### Computed mean nearest-neighbour distance, ionisation energy and band gap for a set of films with (010) faces that contain oxygen

This table contains calculated mean nearest-neighbour distance, ionisation energy and band gap for 10 films with (010) faces that contain oxygen. Method: r2SCAN. Code: VASP.

| crystal | crystal structure | film | mean nearest-neighbour distance (Å) | ionisation energy (eV) | band gap (eV) |
|---|---|---|---|---|---|
| HfSiO4(010) | Cmmm | 6.6 Å | 1.82 | 7.6 | 2.701 |
| LaCO(010) | C2/m | 5.9 Å | 1.95 | 4.5 | 3.146 |
| LiGaO2(010) | Pna2_1 | 9.6 Å | 1.84 | 6.7 | 3.361 |
| KTlO(010) | C2/m | 3.6 Å | 2.44 | 4.3 | 2.043 |
| Na3BiO4(010) | P2/c | 13.4 Å | 2.18 | 5.0 | 1.476 |
| ZnCdO2(010) | Cm | 6.8 Å | 1.97 | 6.0 | 1.222 |
| MgHf2O5(010) | Cmcm | 10.3 Å | 1.97 | 7.4 | 4.030 |
| LiBO2(010) | P2_1/c | 8.7 Å | 1.48 | 6.7 | 5.981 |
| SiGeO4(010) | Pc | 7.1 Å | 1.62 | 8.3 | 3.604 |
| ZrTiO4(010) | P2_1/m | 3.8 Å | 1.86 | 7.9 | 4.513 |

The table shows a broad inverse relation between ionisation energy and mean nearest-neighbour distance: a higher ionisation energy usually accompanies a smaller mean nearest-neighbour distance. An exception is ZrTiO4(010): its ionisation energy is higher than that of LiBO2(010) (7.9 eV against 6.7 eV), yet its mean nearest-neighbour distance is larger (1.86 Å against 1.48 Å). No crystal in the table exceeds SiGeO4(010) in ionisation energy (8.3 eV), and none falls below KTlO(010) (4.3 eV).